**Computed band gaps of crystals of space group Cmc2_1**

For 8 crystals of space group Cmc2_1, band gaps were calculated with SCAN in VASP and are tabulated below. The underlying crystal structures were obtained by relaxation with rev-vdW-DF2. The mean atomic mass requires no calculation beyond the formula.

| crystal | band gap (eV) | mean atomic mass (u) |
|---|---|---|
| GeSnSe2 | 0.332 | 87.3 |
| GePbO2 | 1.786 | 78.0 |
| GeSnS2 | 0.976 | 63.9 |
| GeSnO2 | 1.764 | 55.8 |
| IF3 | 2.111 | 46.0 |
| ZnGeO2 | 1.637 | 42.5 |
| BrF3 | 2.336 | 34.2 |
| ClF3 | 2.999 | 23.1 |

Crystals with a higher mean atomic mass mostly have a smaller band gap. An exception is GePbO2: its mean atomic mass is higher than that of ZnGeO2 (78.0 u against 42.5 u), yet its band gap is larger (1.786 eV against 1.637 eV). The band gap ranges from 0.332 eV for GeSnSe2 to 2.999 eV for ClF3. The mean band gap is 1.299 eV for the 5 crystals that contain germanium and 2.482 eV for all others.